## Crystals that contain nitrogen compared by basal-plane Drude plasma energy, shear modulus and basal-plane product of resistivity and mean free path

Each row is one of 11 crystals that contain nitrogen. The columns give basal-plane Drude plasma energy, shear modulus and basal-plane product of resistivity and mean free path. Every value was calculated with r2SCAN, using the unnamed code. These are calculated crystals. Some have not been made and exist only on paper. The calculations do not show which can be.

```
crystal   structure  basal-plane Drude plasma energy (eV)  shear modulus (GPa)  basal-plane product of resistivity and mean free path (×10⁻¹⁶ Ω m²)
Nb2WCN2       P-6m2                                  2.47                  198                                                                23.20
HfRuN          P3m1                                  3.82                   61                                                                13.92
ZrN       NiAs type                                  3.97                  153                                                                21.69
TiMoN           R3m                                  4.47                   62                                                                11.35
HfTi2C2N       I4mm                                  4.93                  203                                                                13.13
ZrHfCN       P4/mmm                                  6.22                  196                                                                11.92
Hf2TiCN2       P3m1                                  6.34                  181                                                                 8.96
NbMoN          P3m1                                  6.44                   84                                                                 7.23
Hf2NbCN2       P3m1                                  7.13                  182                                                                 7.92
HfTi2N3      I4/mmm                                  7.78                  181                                                                 6.07
Ti2MoN3      I4/mmm                                  7.82                  141                                                                 5.11
```

For shear modulus, HfTi2C2N leads with 203 GPa. HfRuN comes last with 61 GPa. In this set, the basal-plane product of resistivity and mean free path does not follow the shear modulus in any clear way.